# Calculated mean nearest-neighbour distance, surface energy and electron affinity of films with (100) faces

For 8 films with (100) faces, the mean nearest-neighbour distance, surface energy and electron affinity were calculated in CP2K 2026.2 at the PBE+D3(BJ) level and are listed in the table.

```
crystal          crystal structure    film  mean nearest-neighbour distance (Å)  surface energy (J/m²)  electron affinity (eV)
CsGaS2(100)                   C2/c  10.7 Å                                2.582                  0.320                   2.461
LaBiSe2O(100)               P4/nmm   8.2 Å                                2.541                  0.683                   4.206
SnO2(100)                   rutile   7.2 Å                                2.060                  1.400                   6.732
AlInO3(100)                   C2/m  12.8 Å                                1.855                  0.676                   4.407
Zn3SO2(100)                   Imm2   3.5 Å                                1.959                  0.683                   3.606
GeSnO4(100)                P-42_1m   9.2 Å                                1.920                  1.215                   6.655
In5SbAs2P2(100)               Imm2   6.6 Å                                2.621                  0.689                   4.322
GeO2(100)                   rutile  11.0 Å                                1.883                  1.175                   6.844
```

Of all entries, SnO2(100) reaches the highest surface energy with 1.400 J/m², while CsGaS2(100) stays at 0.320 J/m², the lowest value listed. Crystals with a larger electron affinity mostly have a higher surface energy as well. An exception appears with AlInO3(100), whose electron affinity of 4.407 eV exceeds that of LaBiSe2O(100) (4.206 eV). Its surface energy, 0.676 J/m², is nevertheless lower than that of LaBiSe2O(100), 0.683 J/m².